For 6 tin-doped crystals, the distance to the site's neighbours and maximum gap near the Fermi level were calculated with r2SCAN using GPAW, and the results are given below.

| crystal | crystal structure | defect | mean distance to neighbours (Å) | max. gap near the Fermi level (eV) |
|---|---|---|---|---|
| Al4As3P | Pmm2 | Sn-doped, cell of 32 atoms | 2.61 | 1.18 |
| AlAs | zinc blende | Sn-doped, cell of 32 atoms | 2.61 | 1.31 |
| Al3As2P | Imm2 | Sn-doped, cell of 30 atoms | 2.58 | 1.78 |
| NaH | rock salt | Sn-doped, cell of 32 atoms | 2.56 | 2.00 |
| AlS | – | Sn-doped, sheet, cell of 36 atoms | 2.56 | 2.23 |
| B3SbAs2 | P3m1 | Sn-doped, cell of 24 atoms | 2.24 | 0.78 |

In this table, the maximum gap near the Fermi level does not follow the distance to the site's neighbours in any clear way.